Calculations with PBEsol in the unnamed plane-wave code provided the defect formation energy and gap between filled and empty levels of the 6 point defects in crystals that contain aluminium collected in the following table.

\begin{tabular}{lrrrr}
\hline
crystal & crystal structure & defect & defect formation energy (eV) & gap between filled and empty levels (eV) \\
\hline
YAl6GaIn4N12 & P1 & Ga-on-In antisite (site 1 of 4), cell of 24 atoms & -0.99 & 1.72 \\
Al3InAs3P & Pm & Al-on-In antisite, cell of 32 atoms & -0.66 & 1.44 \\
AlGa2InSb4 & Pmm2 & In-on-Ga antisite (site 2 of 2), cell of 32 atoms & 0.13 & 0.17 \\
ScAlN2 & P4/mmm & N vacancy (next to 4 Al and 2 Sc), cell of 63 atoms & 3.43 & 0.00 \\
AlIn5As6 & Cm & As-on-In antisite (site 1 of 5), cell of 36 atoms & 1.64 & 0.00 \\
Mg2Al3GaO8 & R-3m & Al-on-Mg antisite, cell of 28 atoms & 2.21 & 0.00 \\
\hline
\end{tabular}

The defect formation energy and the gap between filled and empty levels vary largely in opposite directions: a higher defect formation energy usually coincides with a smaller gap between filled and empty levels.